Computed band gap and formation energy, crystals of space group P4_2/mmc that contain tin

Below are band gap and formation energy of 6 crystals of space group P4_2/mmc that contain tin. All values come from PBEsol calculations run in VASP.

| crystal | band gap (eV) | formation energy (eV/atom) |
|---|---|---|
| BaSrZrSnO6 | 3.52 | -2.877 |
| BaSrHfSnO6 | 3.47 | -2.909 |
| CsKSnCl6 | 2.48 | -1.551 |
| CoRu2Sn | 0.00 | 0.213 |
| CsRbSnI6 | 0.00 | -1.097 |
| AgSnAs | 0.00 | 0.234 |

Crystals with a larger band gap mostly have a lower formation energy. The comparison between BaSrZrSnO6 and BaSrHfSnO6 breaks the pattern. The band gap is 3.52 eV for BaSrZrSnO6 and 3.47 eV for BaSrHfSnO6, but the formation energy of BaSrZrSnO6, -2.877 eV/atom, is higher than the -2.909 eV/atom found for BaSrHfSnO6. With PBEsol, expect band gaps somewhat smaller than the measured ones.